This report covers 13 crystals that contain sodium. Their volume per atom and Debye temperature were obtained from PBE calculations carried out with VASP 6.6.1.

| crystal | structure | volume per atom (Å³) | elastic Debye temperature (K) |
|---|---|---|---|
| Na4Br3F | Pm-3m | 24.72 | 236.30 |
| Na6BrCl5 | Cmmm | 23.72 | 282.09 |
| Na2CdSi | F-43m | 21.16 | 242.25 |
| K2NaAlAsP | Ima2 | 26.93 | 277.27 |
| NaMgSb | P4/nmm | 27.84 | 235.47 |
| NaLaSbI | P4/mmm | 35.07 | 197.01 |
| NaNiO2 | C2/m | 10.25 | 561.63 |
| Na2Sn2O3 | R-3m | 18.81 | 287.05 |
| NaCuO | P4/mmm | 14.73 | 400.52 |
| Na2AgAs | Cmcm | 23.44 | 227.38 |
| NaHgSb | P6_3/mmc | 30.43 | 123.74 |
| Na2NbSbO6 | Fm-3m | 12.44 | 667.61 |
| NaLiN2O6 | R-3 | 11.44 | 410.55 |

If you compare two crystals from the table, the one with the higher Debye temperature usually has the smaller volume per atom. The tendency does not hold for K2NaAlAsP and Na2AgAs. The Debye temperature of K2NaAlAsP is higher, 277.27 K compared with 227.38 K, but its volume per atom, 26.93 Å³, is larger than that of Na2AgAs, 23.44 Å³.

Na2NbSbO6 has the highest Debye temperature in the table, at 667.61 K, and NaHgSb has the lowest Debye temperature, at 123.74 K. If we split the table into the 5 crystals that contain oxygen and the rest, the mean Debye temperature comes out at 465.47 K and 227.69 K respectively.